Calculations with MACE-MPA-0 in MACE gave the elastic constant C33 and longitudinal speed of sound shown here. The table contains 13 crystals of space group P4mm. The column with the mean atomic mass comes from the formula alone.

```
crystal     mean atomic mass (u)  C33 (GPa)  longitudinal speed of sound (km/s)
TiMoCN                      42.5      493.5                                 8.3
VWSi2Ge2                    72.7      342.0                                 6.2
TiTaNbRu3                  104.2      328.9                                 5.1
Al3CoNiRu                   49.9      302.2                                 6.8
TiAlNiRu                    58.7      288.2                                 6.4
TiNi3Ru3Mo                  77.9      282.1                                 5.9
TiTaNbNi9                   70.8      258.1                                 5.5
Mn5Co3NiPt                  70.5      235.9                                 5.6
NiRuSiGe                    65.1      193.8                                 5.3
TiAlCu2                     50.5      156.5                                 5.7
InCu9SnSb                   77.3      142.6                                 4.1
TiCuAgRu                    80.1       94.0                                 4.1
TiSnPb2O6                   67.7       70.3                                 3.9
```

The highest elastic constant C33 in the table belongs to TiMoCN, at 493.5 GPa. The lowest belongs to TiSnPb2O6, at 70.3 GPa. In most cases, the crystal with the higher longitudinal speed of sound also has the higher elastic constant C33. Some pairs break this pattern. TiAlCu2 and TiTaNbRu3 go against this tendency. TiAlCu2 has the higher longitudinal speed of sound of the two (5.7 km/s against 5.1 km/s). Yet its elastic constant C33 is lower (156.5 GPa against 328.9 GPa).